**Calculated minimum direct gaps for crystals that contain tin**

Calculations with LDA in GPAW 26.7.0 supplied the minimum direct gaps shown for the 15 crystals that contain tin in this table. The geometries are taken from an earlier relaxation carried out with r2SCAN+rVV10. No calculation lies behind the mean atomic mass, which is determined by the composition given in the formula.

```
crystal     structure  minimum direct gap (eV)  mean atomic mass (u)
SnICl            Pnma                    2.302                  93.7
ZnSnO2           P4mm                    1.795                  54.0
SnPS3             R-3                    1.584                  49.2
SnS2             R-3m                    1.580                  60.9
CdSnO2         P4/nmm                    1.204                  65.8
TaSn2SbO6        Pmm2                    1.005                  63.6
Sn2SeS         Pmc2_1                    0.903                  87.1
Sn2SeS         Pmn2_1                    0.886                  87.1
SnAsBr           P3m1                    0.850                  91.2
SnSe             Pnma                    0.824                  98.8
Sn4TeSe2S          Pm                    0.735                  99.1
PbSnS2           Amm2                    0.707                  97.5
HfPt2SnSe8       P2/m                    0.698                 109.9
PtSnSe4          P2/m                    0.565                 104.9
SnPbSe2          Amm2                    0.432                 121.0
```

At 2.302 eV, the minimum direct gap of SnICl is the largest listed, whereas that of SnPbSe2, at 0.432 eV, is the smallest. On the whole, the minimum direct gap runs against the mean atomic mass. Where the mean atomic mass is higher, the minimum direct gap is usually smaller. Not every pair follows it, however. For SnICl the mean atomic mass is 93.7 u and for TaSn2SbO6 it is 63.6 u, so SnICl has the higher mean atomic mass, but its minimum direct gap of 2.302 eV is larger than the 1.005 eV found for TaSn2SbO6.